For 7 point defects in crystals that contain magnesium, we calculated the maximum gap near the Fermi level, distance to the site's neighbours and maximum atomic spin moment with r2SCAN+D4, using the unnamed code. The results are collected in the table below.

| crystal | crystal structure | defect | max. gap near the Fermi level (eV) | mean distance to neighbours (Å) | max. spin moment of an atom (μB) |
|---|---|---|---|---|---|
| MgSe | zinc blende | Bi-doped, cell of 54 atoms | 1.9 | 2.80 | 0.323 |
| Mg2Zn3S5 | R3m | Sb-doped, cell of 40 atoms | 1.3 | 2.70 | 0.234 |
| MgS | rock salt | 12.5% As | 2.1 | 2.65 | 0.325 |
| MgO | rock salt | P-doped, cell of 32 atoms | 3.8 | 2.33 | 0.330 |
| Mg2SiO4 | spinel | As-doped, cell of 28 atoms | 1.2 | 2.14 | 0.340 |
| Mg2ZnO3 | P-3m1 | Cu-doped, cell of 54 atoms | 2.5 | 2.13 | 0.667 |
| MgZn3O4 | P3m1 | N-doped, cell of 32 atoms | 1.1 | 1.97 | 0.421 |

P-doped MgO has the largest maximum gap near the Fermi level in the table, at 3.8 eV, and N-doped MgZn3O4 has the smallest maximum gap near the Fermi level, at 1.1 eV. We find no clear relation between the distance to the site's neighbours and the maximum gap near the Fermi level in this table. As-doped Mg2SiO4 and Cu-doped Mg2ZnO3 have almost the same distance to the site's neighbours (2.14 Å and 2.13 Å) but a clearly different maximum gap near the Fermi level: 1.2 eV against 2.5 eV.